This entry records calculated formation energy, net spin moment per atom and degree of spin polarisation near the Fermi level for 13 crystals that contain cobalt. All values were obtained with r2SCAN+rVV10 as implemented in the unnamed code.

| crystal | structure | formation energy (eV/atom) | net moment per atom (μB) | degree of spin polarisation (%) |
|---|---|---|---|---|
| V2Co4Si3Ge | Amm2 | -0.19 | 0.511 | 27.87 |
| FeCo3Ge | Cmcm | -0.16 | 1.513 | 38.20 |
| MnCo5Pt2 | I4/mmm | -0.18 | 1.767 | 45.78 |
| MnCo5Pd2 | I4/mmm | -0.04 | 1.753 | 50.16 |
| MnCo5Ni2 | I4/mmm | -0.06 | 1.754 | 51.55 |
| CoCu | CsCl type | 0.31 | 0.887 | 65.42 |
| Co7Ni2 | P-31m | -0.01 | 1.567 | 70.90 |
| Fe7Co | Fm-3m | 0.09 | 2.669 | 71.95 |
| La2ZrCoO6 | Fm-3m | -3.08 | 0.300 | 99.99 |
| Ga2CoS4 | P-3m1 | -0.77 | 0.143 | 99.99 |
| TiCoF6 | Fm-3m | -3.10 | 0.375 | 100.00 |
| CoSnF6 | Fm-3m | -2.47 | 0.375 | 100.00 |
| ZrCoF6 | Fm-3m | -3.28 | 0.375 | 100.00 |

Crystals with a higher formation energy tend to have a larger net spin moment per atom as well. Comparing CoCu with MnCo5Pt2 gives a counterexample. The formation energy is higher for CoCu (0.31 eV/atom against -0.18 eV/atom), while the net spin moment per atom is smaller (0.887 μB against 1.767 μB). For MnCo5Ni2 -0.06 eV/atom, MnCo5Pd2 -0.04 eV/atom, MnCo5Pt2 -0.18 eV/atom, which differ only by one element taken down its group, no uniform direction of change in the formation energy is found.